Isotopically pure lattice thermal conductivity at 300 K and effective electron mass of crystals of three elements: calculated values

We consider 7 crystals of three elements. For each of them, isotopically pure lattice thermal conductivity at 300 K and effective electron mass were calculated with PBEsol, using VASP 6.6.1.

```
crystal           lattice thermal conductivity at 300 K, single isotopes (W/(m K))  electron mass (mₑ)
Si3GeO8 (Cmmm)                                                                48.2                0.42
CaBe2N2 (I4/mcm)                                                              13.4                0.50
Zn2TeS (P3m1)                                                                  9.6                0.11
MgHgSe2 (P-4m2)                                                                1.8                0.07
In2CdSe4 (I-4)                                                                 3.4                0.10
AlIn3N4 (R-3m)                                                                 6.0                0.12
KIrS2 (P-3m1)                                                                 20.0                0.43
```

The largest effective electron mass in the table belongs to CaBe2N2, at 0.50 mₑ. The smallest belongs to MgHgSe2, at 0.07 mₑ. There is a general trend between the effective electron mass and the isotopically pure lattice thermal conductivity at 300 K. It is not strict, but a larger effective electron mass mostly means a higher isotopically pure lattice thermal conductivity at 300 K. CaBe2N2 and Si3GeO8 run against this tendency. Although CaBe2N2 has the larger effective electron mass (0.50 mₑ, compared with 0.42 mₑ for Si3GeO8), its isotopically pure lattice thermal conductivity at 300 K of 13.4 W/(m K) is lower than the 48.2 W/(m K) of Si3GeO8.